The table below gives the Poisson's ratio, bulk modulus and volume per atom of 9 elemental crystals, which I calculated with MACE-MPA-0 in MACE.

```
crystal  structure  Poisson's ratio  bulk modulus (GPa)  volume per atom (Å³)
Co             hcp            0.300              201.16                 10.87
Au             fcc            0.431              135.15                 18.08
Al        P6_3/mmc            0.359               80.14                 16.46
Zn             hcp            0.322               54.98                 15.18
Sn           Pm-3m            0.341               45.34                 29.20
Sc             hcp            0.210               39.46                 24.32
Mg             hcp            0.289               38.34                 22.76
In             fcc            0.446               29.12                 27.21
Li             fcc            0.362               12.89                 20.00
```

Crystals with a larger volume per atom mostly have a lower bulk modulus. Sn goes against this. Its volume per atom is larger than that of Li (29.20 Å³ against 20.00 Å³), yet its bulk modulus is higher (45.34 GPa against 12.89 GPa). Co has the highest bulk modulus in the table, at 201.16 GPa, and Li the lowest, at 12.89 GPa.